Computed Debye temperature, elastic constant C11 and maximum zone-centre phonon frequency without LO shift for crystals that contain magnesium

Calculations with PBEsol, carried out in SIESTA, provide the Debye temperature, elastic constant C11 and maximum zone-centre phonon frequency without LO shift of the 9 crystals that contain magnesium listed below.

```json
[
  {"crystal": "Mg3Ni", "structure": "Cu3Au type", "elastic Debye temperature (K)": 404, "C11 (GPa)": 78.2, "max. phonon at Γ, no LO shift (cm⁻¹)": 363},
  {"crystal": "Mg2TeSe", "structure": "P-6m2", "elastic Debye temperature (K)": 272, "C11 (GPa)": 86.5, "max. phonon at Γ, no LO shift (cm⁻¹)": 340},
  {"crystal": "MgCd3SeS3", "structure": "R3m", "elastic Debye temperature (K)": 218, "C11 (GPa)": 90.2, "max. phonon at Γ, no LO shift (cm⁻¹)": 339},
  {"crystal": "MgCdHgSe3", "structure": "P3m1", "elastic Debye temperature (K)": 164, "C11 (GPa)": 74.5, "max. phonon at Γ, no LO shift (cm⁻¹)": 288},
  {"crystal": "Mg3Hg2Te5", "structure": "I-4m2", "elastic Debye temperature (K)": 148, "C11 (GPa)": 58.2, "max. phonon at Γ, no LO shift (cm⁻¹)": 286},
  {"crystal": "MgSnPbS3", "structure": "P3m1", "elastic Debye temperature (K)": 294, "C11 (GPa)": 103.5, "max. phonon at Γ, no LO shift (cm⁻¹)": 285},
  {"crystal": "MgHgTeSe", "structure": "R3m", "elastic Debye temperature (K)": 158, "C11 (GPa)": 72.3, "max. phonon at Γ, no LO shift (cm⁻¹)": 259},
  {"crystal": "MgCdGe", "structure": "half-Heusler", "elastic Debye temperature (K)": 257, "C11 (GPa)": 89.5, "max. phonon at Γ, no LO shift (cm⁻¹)": 218},
  {"crystal": "MgSnPbTe3", "structure": "P3m1", "elastic Debye temperature (K)": 205, "C11 (GPa)": 78.3, "max. phonon at Γ, no LO shift (cm⁻¹)": 199}
]
```

The Debye temperature ranges from 148 K for Mg3Hg2Te5 to 404 K for Mg3Ni. As a rule, though not without exceptions, the crystals with the higher Debye temperature are also those with the higher elastic constant C11.

This does not hold for Mg3Ni and MgCd3SeS3. The Debye temperature is 404 K for Mg3Ni and 218 K for MgCd3SeS3, whereas the elastic constant C11 is 78.2 GPa for Mg3Ni and 90.2 GPa for MgCd3SeS3, so that the elastic constant C11 of Mg3Ni is lower. A mean Debye temperature of 157 K is obtained for the 3 crystals that contain mercury, against 275 K for all others.